Computed mean nearest-neighbour distance, density and minimum optical phonon frequency of selected crystals that contain niobium

The calculations used r2SCAN as implemented in the unnamed code. They were carried out for 16 crystals that contain niobium. The table gives the resulting mean nearest-neighbour distance, density and minimum optical phonon frequency.

| crystal | mean nearest-neighbour distance (Å) | density (g/cm³) | min. optical phonon at Γ (cm⁻¹) |
|---|---|---|---|
| TaNbO5 (Pm) | 1.923 | 6.083 | −190.3 |
| CaNbO3 (cubic perovskite) | 2.164 | 4.706 | −86.3 |
| BaCaNb2O6 (P4/mmm) | 2.175 | 5.746 | −73.1 |
| Sr3MgNb2O9 (P-3m1) | 2.131 | 5.316 | −39.9 |
| NbInPb2O6 (Amm2) | 2.033 | 8.207 | 47.8 |
| TaNbBi2O8 (P2) | 2.002 | 8.545 | 55.2 |
| Nb3W2 (Fmmm) | 2.755 | 12.597 | 71.5 |
| Ba2ZrNbO6 (Fm-3m) | 2.224 | 6.437 | 110.1 |
| NbRe2 (CdI2 type) | 2.722 | 16.426 | 117.8 |
| Sc2TaNbO8 (P2) | 1.947 | 5.846 | 128.2 |
| NbGeO4 (Cmmm) | 1.911 | 6.035 | 137.7 |
| NbNi2Rh (P4/mmm) | 2.613 | 10.073 | 147.1 |
| NbAlO4 (Pnc2) | 1.882 | 5.044 | 147.8 |
| Li2NbF6 (P-31m) | 1.992 | 3.812 | 163.0 |
| NbMo2CN2 (P-6m2) | 2.192 | 8.646 | 170.6 |
| NbMo3 (Immm) | 2.742 | 9.788 | 176.2 |

In this table, the density does not follow the minimum optical phonon frequency in any clear way. No crystal in the table exceeds the minimum optical phonon frequency of NbMo3, which is 176.2 cm⁻¹. None falls below that of TaNbO5, which is −190.3 cm⁻¹. Taken together, the 10 crystals that contain oxygen average 23.7 cm⁻¹ in minimum optical phonon frequency. The remaining crystals average 141.0 cm⁻¹. Negative entries in the phonon table stand for imaginary frequencies. An imaginary frequency means that the structure is not stable in this form.